For 13 point defects in crystals that contain cadmium, the table gives the maximum gap near the Fermi level and maximum shift of a host atom. These values come from calculations with PBE, carried out in VASP 6.6.1.

```
crystal        crystal structure                                               defect  max. gap near the Fermi level (eV)  max. shift of a host atom (Å)
Cd5HgSe4S2                  P3m1  S vacancy (next to 1 Cd and 3 Hg), cell of 35 atoms                                0.87                           1.46
Cd3TeSeS                    P3m1            S vacancy (site 2 of 2), cell of 35 atoms                                0.53                           0.84
Cd4TeSe3                    P3m1           Se vacancy (site 1 of 3), cell of 31 atoms                                0.57                           0.82
Cd4Se3S                    P-43m                          S vacancy, cell of 31 atoms                                1.08                           0.70
ZnCd3Se4                    P3m1    Cd-on-Se antisite (site 4 of 4), cell of 32 atoms                                0.96                           0.52
ZnCdO2                       R3m  O vacancy (next to 1 Cd and 3 Zn), cell of 27 atoms                                0.76                           0.43
ZnCd2TeSe2                  P3m1                  Zn-on-Te antisite, cell of 24 atoms                                0.79                           0.42
Mg3Cd3Te2SeS3               P31m                   Te-on-S antisite, cell of 36 atoms                                1.13                           0.31
Zn2CdO3                     P3m1  O vacancy (next to 3 Cd and 1 Zn), cell of 23 atoms                                0.91                           0.27
MgCdW2O8                      P2     Mg-on-W antisite (4-fold site), cell of 24 atoms                                2.35                           0.15
Mg6ZnCdO8                 P4/mmm    Cd-on-Mg antisite (site 2 of 3), cell of 32 atoms                                1.11                           0.14
Na6CdCl8                   Fm-3m                         Na vacancy, cell of 29 atoms                                4.16                           0.10
Mg4CdO5                     R-3m            O vacancy (site 1 of 3), cell of 39 atoms                                1.33                           0.03
```

As a rule, though not a strict one, the crystals with a larger maximum gap near the Fermi level are those with a smaller maximum shift of a host atom. The tendency does not always hold. For the S vacancy in Cd4Se3S the maximum gap near the Fermi level is 1.08 eV, for the Zn-on-Te antisite in ZnCd2TeSe2 it is 0.79 eV. The maximum shift of a host atom of the S vacancy in Cd4Se3S is 0.70 Å, which is larger than the 0.42 Å of the Zn-on-Te antisite in ZnCd2TeSe2. Of all the crystals listed, the S vacancy in Cd5HgSe4S2 has the largest maximum shift of a host atom (1.46 Å) and the O vacancy in Mg4CdO5 the smallest (0.03 Å). Grouping by whether they contain selenium, we find a mean maximum shift of a host atom of 0.72 Å for the 7 that do and 0.19 Å for those that do not.